**Crystals that contain beryllium and their calculated volume per atom and formation energy**

Calculations with MACE-MPA-0 in MACE supply the volume per atom and formation energy of the 7 crystals that contain beryllium shown below. The column of mean atomic mass is derived from the chemical formulae rather than from the calculations.

```
crystal     structure  volume per atom (Å³)  formation energy (eV/atom)  mean atomic mass (u)
Mg2BeB2O6        Pnn2                  8.73                     -2.6332                    16
BeS          wurtzite                 14.68                     -1.0641                    21
TiBeCo2       Heusler                 10.92                     -0.4048                    44
ZnBe3Te2S2        R3m                 20.26                     -0.5715                    51
Zn3BeTe4           Cc                 28.00                     -0.4542                    89
Zn3BeTe4           Cm                 28.00                     -0.4583                    89
BeHg2Te3         P3m1                 32.01                     -0.1489                   132
```

At the upper end of the range in formation energy stands BeHg2Te3, with -0.1489 eV/atom. At the lower end stands Mg2BeB2O6, with -2.6332 eV/atom. A tendency is apparent: the mean atomic mass is mostly higher in those crystals where the formation energy is higher. Compare TiBeCo2 and Zn3BeTe4 (Cm): the formation energy is higher for TiBeCo2 (-0.4048 eV/atom against -0.4583 eV/atom), whereas the mean atomic mass of TiBeCo2 is lower (44 u against 89 u). This does not follow the tendency. Averaged over the 4 crystals that contain tellurium, the formation energy amounts to -0.4082 eV/atom. For the others, the average is -1.3674 eV/atom.